Minimum direct gap and volume per atom of crystals that contain fluorine

The minimum direct gap and volume per atom shown here for 7 crystals that contain fluorine were not measured but calculated, with rev-vdW-DF2 as implemented in CP2K 2026.2. Values of the mean atomic mass were taken from the chemical formula and did not come from the calculations.

```
crystal    structure  minimum direct gap (eV)  mean atomic mass (u)  volume per atom (Å³)
CaF2        fluorite                      7.3                  26.0                  13.7
ScZn2Se3F      P-6m2                      1.2                  61.7                  17.9
SrIF          P4/nmm                      4.2                  77.8                  26.9
MgF2        fluorite                      6.9                  20.8                  10.2
SrF2        fluorite                      6.7                  41.9                  16.5
HgF           I4/mmm                      2.2                 109.8                  19.1
CdF2        fluorite                      3.4                  50.1                  13.5
```

The minimum direct gap and the mean atomic mass tended to move in opposite directions: where the minimum direct gap was larger, the mean atomic mass was usually lower. A comparison of CaF2 and MgF2 gave a contrary result: CaF2 had a larger minimum direct gap (7.3 eV, against 6.9 eV for MgF2), but its mean atomic mass was higher (26.0 u, against 20.8 u).